# Formation energy and mean nearest-neighbour distance of selected crystals of two elements

Calculation setup: PET-MAD-S 1.6, code UPET. The table gives formation energy and mean nearest-neighbour distance for 16 crystals of two elements. The mean atomic mass is not a calculated result. It follows directly from the formula.

```
crystal	formation energy (eV/atom)	mean atomic mass (u)	mean nearest-neighbour distance (Å)
Al2Pb (Immm)	0.26	87.1	2.8766
K3Bi (Fm-3m)	-0.52	81.6	3.7151
Au2Pb (cubic Laves)	-0.05	200.4	3.0144
Nb3Ga2 (P4/mbm)	-0.45	83.6	2.5742
BN (wurtzite)	-1.34	12.4	1.5607
Au3Se2 (P-42_1m)	0.15	149.8	2.6111
AuSn4 (I4_1/a)	0.07	134.4	2.8886
Ge11Pb (P3m1)	0.09	83.8	2.4899
GaSb (rock salt)	0.06	95.7	2.8697
Ta3Pd2 (I4/mmm)	-0.28	151.1	2.7444
BaC2 (P6/mmm)	1.15	53.8	2.1095
ZrC (P6_3mc)	-0.47	51.6	2.1892
HgF2 (fluorite)	-1.63	79.5	2.4028
TiGe (P-3m1)	0.10	60.2	2.5015
Si3N4 (Fd-3m)	-1.14	20.0	1.8025
AlPt3 (Cu3Au type)	-0.73	153.1	2.7559
```

As a rule, mean nearest-neighbour distance and mean atomic mass go up together here: a larger mean nearest-neighbour distance mostly comes with a higher mean atomic mass. The tendency breaks for K3Bi and Au3Se2. Although the mean nearest-neighbour distance of K3Bi (3.7151 Å) is larger than that of Au3Se2 (2.6111 Å), the mean atomic mass of K3Bi (81.6 u) is lower than that of Au3Se2 (149.8 u). Of all entries, K3Bi has the largest mean nearest-neighbour distance, at 3.7151 Å. BN has the smallest, at 1.5607 Å.